## Mean nearest-neighbour distance and density calculated for crystals of space group Fd-3m

The following table summarizes the mean nearest-neighbour distance and density of 8 crystals of space group Fd-3m, as calculated with SevenNet 0.13.0 at the SevenNet-0+D3(BJ) level. The mean atomic mass was obtained from the formula and not from the calculations.

```
crystal   mean nearest-neighbour distance (Å)  density (g/cm³)  mean atomic mass (u)
Si3N4                                    1.81             4.01                  20.0
TiO2                                     1.82             1.80                  26.6
RbAlO2                                   2.14             3.66                  36.1
In2Si2O7                                 1.88             6.18                  36.2
Ge3N4                                    1.93             6.45                  39.1
Zr3N4                                    2.14             5.72                  47.1
BaSrF4                                   2.58             4.49                  50.2
TaAgO3                                   2.11             7.85                  67.4
```

In most cases, the mean nearest-neighbour distance is larger where the mean atomic mass is higher. Contrary to this tendency, Ge3N4 has a higher mean atomic mass than RbAlO2 (39.1 u against 36.1 u), while its mean nearest-neighbour distance is smaller (1.93 Å against 2.14 Å).